Computed elastic constant C12 and density for crystals of the CsCl type

The table lists the elastic constant C12 and density of 9 crystals of the CsCl type, all calculated with PET-MAD-S 1.6 in UPET.

| crystal | C12 (GPa) | density (g/cm³) |
|---|---|---|
| LiZn | 37.2 | 4.2 |
| CsBr | 5.5 | 4.4 |
| LiAg | 39.8 | 6.1 |
| AlRh | 107.9 | 8.1 |
| RuSi | 124.3 | 8.7 |
| ZrOs | 96.9 | 13.3 |
| TiOs | 115.0 | 13.4 |
| AlIr | 136.9 | 13.5 |
| HfOs | 98.3 | 17.9 |

The elastic constant C12 and the density mostly rise together in this table. Compare RuSi with HfOs: the elastic constant C12 of RuSi, 124.3 GPa, exceeds that of HfOs, 98.3 GPa, yet the density of RuSi, 8.7 g/cm³, is lower than the 17.9 g/cm³ of HfOs. HfOs has the highest density in the table, 17.9 g/cm³, and LiZn the lowest, 4.2 g/cm³.